### Table: Fermi velocity and density of states near the Fermi level for crystals of space group P-3m1 that contain platinum

Here we collect 8 crystals of space group P-3m1 that contain platinum and their Fermi velocity and density of states near the Fermi level. Every value was calculated with PBE, using CP2K. Before these calculations, all structures were relaxed with PBEsol.

```
crystal	mean Fermi velocity (×10⁵ m/s)	DOS within 0.2 eV of the Fermi level (states/eV per atom)
Al2CdPt	7.3	0.5
CuPtSn2	9.1	0.4
ZnAl2Pt	8.3	0.4
PdPt2	3.6	1.8
Al2CuPt	8.7	0.4
PtRh	3.3	1.8
Al2InPt	9.2	0.3
CrPtSb2	5.3	0.6
```

On the whole, the density of states near the Fermi level and the Fermi velocity move in opposite directions: a higher density of states near the Fermi level tends to come with a lower Fermi velocity. The mean density of states near the Fermi level is 0.4 states/eV per atom for the 4 crystals that contain aluminium and 1.1 states/eV per atom for all other crystals in the table.